This table lists 8 crystals of space group R-3m with their band gap and maximum zone-centre phonon frequency without LO shift. All values were calculated with rev-vdW-DF2 in CP2K.

```
crystal   band gap (eV)  max. phonon at Γ, no LO shift (cm⁻¹)
LaCuO2              2.6                                 627.0
LuAgO2              2.0                                 617.5
Bi2TeS2             0.9                                 232.1
Bi2S3               0.5                                 259.0
RbLuO2              0.3                                 500.7
Sc2Te2Se            0.2                                 255.9
Ga2Te2Se            0.0                                 194.2
Hf3TiTe8            0.0                                 210.4
```

On the whole, band gap follows maximum zone-centre phonon frequency without LO shift: where the maximum zone-centre phonon frequency without LO shift is higher, the band gap tends to be larger. One exception is RbLuO2: its maximum zone-centre phonon frequency without LO shift is higher than that of Bi2TeS2 (500.7 cm⁻¹ against 232.1 cm⁻¹), yet its band gap is smaller, at 0.3 eV against 0.9 eV. Averaged over the 3 crystals that contain oxygen, the band gap is 1.6 eV, against 0.3 eV for the rest.